Table of work function, density of states near the Fermi level and surface energy for films with (110) faces

The following table contains calculated work function, density of states near the Fermi level and surface energy for 13 films with (110) faces. The calculations were done with PBE in ABINIT.

```
crystal	crystal structure	film	work function (eV)	DOS within 0.2 eV of the Fermi level (states/eV per atom)	surface energy (J/m²)
K(110)	bcc	7.5 Å	2.410	0.891	0.102
KTl2Bi(110)	Heusler	8.6 Å	3.003	0.371	0.240
Li(110)	bcc	14.6 Å	3.225	0.507	0.488
SrSi2(110)	I4_1/amd	6.3 Å	3.341	0.354	0.649
Sn(110)	fcc	8.5 Å	3.990	0.649	0.340
TaC(110)	rock salt	7.9 Å	4.025	0.476	3.338
HfTiSi4(110)	F222	8.5 Å	4.111	0.631	2.090
PtSn4(110)	Ccce	8.5 Å	4.140	0.484	0.534
TiVSi4(110)	F222	8.1 Å	4.140	0.670	2.305
ScP(110)	rock salt	11.3 Å	4.185	0.235	1.525
Ta(110)	bcc	18.8 Å	4.743	1.353	2.357
W2MoSi6(110)	Fmmm	7.9 Å	4.796	0.452	2.423
Pt(110)	fcc	4.2 Å	5.336	2.689	1.980
```

I obtain the largest work function for Pt(110), with 5.336 eV, and the smallest for K(110), with 2.410 eV. Crystals with a larger work function tend to have a higher surface energy as well, although the trend is not without exceptions. This does not hold for Pt(110) and TaC(110). Although the work function of Pt(110) is larger (5.336 eV compared with 4.025 eV), its surface energy of 1.980 J/m² is lower than the 3.338 J/m² of TaC(110). For Sn(110) and TaC(110) I obtain nearly equal work functions (3.990 eV and 4.025 eV) but distinctly different surface energies, namely 0.340 J/m² and 3.338 J/m².